The table below lists the Poisson's ratio, density of states near the Fermi level and longitudinal speed of sound of 19 crystals that contain molybdenum, all of which were calculated with PBEsol in the unnamed plane-wave code.

```
crystal     structure  Poisson's ratio  DOS within 0.2 eV of the Fermi level (states/eV per atom)  longitudinal speed of sound (km/s)
TaWMo2As4        Pmm2             0.26                                                      0.508                                 5.7
Ba2TiMoO6       Fm-3m             0.26                                                      0.325                                 7.0
Ti2MoCN2         P3m1             0.25                                                      0.461                                 9.1
TiVMoC2           R3m             0.26                                                      0.410                                 8.1
TiAl4Mo          Amm2             0.31                                                      0.650                                 6.8
ZrTa2MoSi2       Fmm2             0.27                                                      0.629                                 5.8
Ti2PtMo       Heusler             0.30                                                      0.368                                 5.6
Pt2WMo5         P-4m2             0.35                                                      0.911                                 5.5
VMoN2            Pnnm             0.24                                                      0.476                                 9.2
TaMo             Cmmm             0.34                                                      0.663                                 5.0
Al2RuMo5        P-4m2             0.28                                                      0.587                                 6.8
Ti2NbMoN2        Imm2             0.33                                                      0.863                                 6.5
Ta2NbWMo2        Cmm2             0.35                                                      0.659                                 5.0
HfTiMo2N4        P2/m             0.23                                                      0.330                                 7.9
TiTaMo4          Cmmm             0.30                                                      0.573                                 5.9
TaMoC2          P-6m2             0.26                                                      0.507                                 7.2
Pt2WMo         P4/mmm             0.28                                                      0.847                                 5.3
NbMo2CN2         P3m1             0.25                                                      0.321                                 8.6
Ta3MoC4          Pmmm             0.24                                                      0.390                                 6.9
```

In most cases, the crystals with a higher Poisson's ratio are also the ones whose density of states near the Fermi level is higher, so the two properties tend to rise together. An example that breaks the trend is Ti2PtMo, whose Poisson's ratio of 0.30 is higher than the 0.26 of TaWMo2As4, but whose density of states near the Fermi level of 0.368 states/eV per atom is lower than the 0.508 states/eV per atom of TaWMo2As4.

Of all the crystals in the table, Pt2WMo5 has the highest density of states near the Fermi level at 0.911 states/eV per atom, while NbMo2CN2 has the lowest density of states near the Fermi level at 0.321 states/eV per atom. Among the 4 crystals that contain tungsten, the density of states near the Fermi level averages 0.731 states/eV per atom, whereas the other crystals average 0.504 states/eV per atom.